# A table of band gap and mean nearest-neighbour distance for crystals of space group P-43m

The table gives calculated band gap and mean nearest-neighbour distance for 9 crystals of space group P-43m. The calculations were done in GPAW at the r2SCAN level. Unlike the other columns, the mean atomic mass is taken from the formula and not from the calculations.

```
crystal      mean atomic mass (u)  band gap (eV)  mean nearest-neighbour distance (Å)
Al3BN4                       18.5           4.01                                 1.74
SiSn3C4                      54.0           1.95                                 2.02
Al3BP4                       27.0           1.32                                 2.17
Al3BAs4                      48.9           0.84                                 2.27
Zr3TiPd4Sn4                 101.8           0.56                                 2.72
Mg3Cu3Bi4                   109.9           0.00                                 2.76
Zn3Sb2P4                     62.6           0.00                                 2.56
Ga4C                         58.2           0.00                                 2.06
Hg3Sb2P4                    107.7           0.00                                 2.69
```

Most of the time, the crystals whose band gap is larger are the ones whose mean atomic mass is lower. Zr3TiPd4Sn4 and Ga4C depart from this pattern. The band gap is larger for Zr3TiPd4Sn4 (0.56 eV) than for Ga4C (0.00 eV), yet the mean atomic mass of Zr3TiPd4Sn4, at 101.8 u, is higher than the 58.2 u found for Ga4C. We split the table into the 3 crystals that contain boron and the others. The mean band gap is 2.06 eV for the first group and 0.42 eV for the second.